**Elastic constant C33, Poisson's ratio, volume per atom and elastic constant C12 for crystals that contain palladium**

This table lists elastic constant C33, Poisson's ratio, volume per atom and elastic constant C12 for 9 crystals that contain palladium. All values were calculated with MACE-MPA-0 in MACE.

| crystal | structure | C33 (GPa) | Poisson's ratio | volume per atom (Å³) | C12 (GPa) |
|---|---|---|---|---|---|
| Ti4CuPd | P4/mmm | 94.9 | 0.397 | 18.496 | 59.08 |
| Ni3PdSi4 | R3 | 242.4 | 0.367 | 11.938 | 134.33 |
| Hg4Pd5 | I4/mmm | 136.0 | 0.367 | 18.144 | 71.16 |
| ThPd3 | P6_3/mmc | 204.3 | 0.343 | 18.706 | 114.65 |
| Co4Ag3Pd | R-3m | 220.6 | 0.327 | 14.304 | 133.71 |
| PdIr | P4/mmm | 348.1 | 0.315 | 14.695 | 154.75 |
| Mn2Ni3Pd3 | P-4m2 | 225.4 | 0.309 | 13.451 | 136.23 |
| Fe3Co2Pd7 | P-4m2 | 243.8 | 0.304 | 14.110 | 146.04 |
| Co2NiPd | P-6m2 | 371.7 | 0.301 | 12.279 | 161.57 |

The Poisson's ratios mostly run against the elastic constants C12. A crystal with a higher elastic constant C12 usually has a lower Poisson's ratio. Ni3PdSi4 and ThPd3 run against this tendency. The elastic constant C12 of Ni3PdSi4 is higher, at 134.33 GPa against 114.65 GPa. Yet its Poisson's ratio is higher, at 0.367 against 0.343.